# Data on crystals of space group Imm2: Debye temperature, formation energy and shear modulus

The following data cover 10 crystals of space group Imm2. Their Debye temperature, formation energy and shear modulus were calculated with PBE, using VASP 6.6.1. The mean atomic mass is not a calculated result but follows from the formula.

```
crystal    elastic Debye temperature (K)  mean atomic mass (u)  formation energy (eV/atom)  shear modulus (GPa)
TaNbP2                               473                  84.0                     -0.9847               112.94
Zn5TeSe3S                            265                  72.3                     -0.6534                26.48
Al3AsP2                              475                  36.3                     -0.5791                44.62
Ga3AsP2                              388                  57.7                     -0.3919                47.43
ZnHg2S3                              203                  93.8                     -0.3356                19.84
Ga2InAsP2                            339                  65.2                     -0.3164                39.16
ZnHg2TeS2                            182                 109.7                     -0.2872                17.96
GaIn2As2P                            274                  80.0                     -0.2618                30.43
In5AsP4                              278                  77.3                     -0.2325                30.14
Mg6SiGeSn                            418                  40.6                     -0.1938                38.31
```

Crystals with a higher shear modulus tend to have a higher Debye temperature as well. The tendency does not hold for TaNbP2 and Al3AsP2. Here the crystal with the higher shear modulus, TaNbP2 (112.94 GPa against 44.62 GPa), has the lower Debye temperature (473 K against 475 K). Of the crystals listed, TaNbP2 has the highest shear modulus (112.94 GPa) and ZnHg2TeS2 the lowest shear modulus (17.96 GPa). Not all of the crystals considered here are necessarily obtainable in practice, as calculations of this kind cannot show that. Some are purely hypothetical.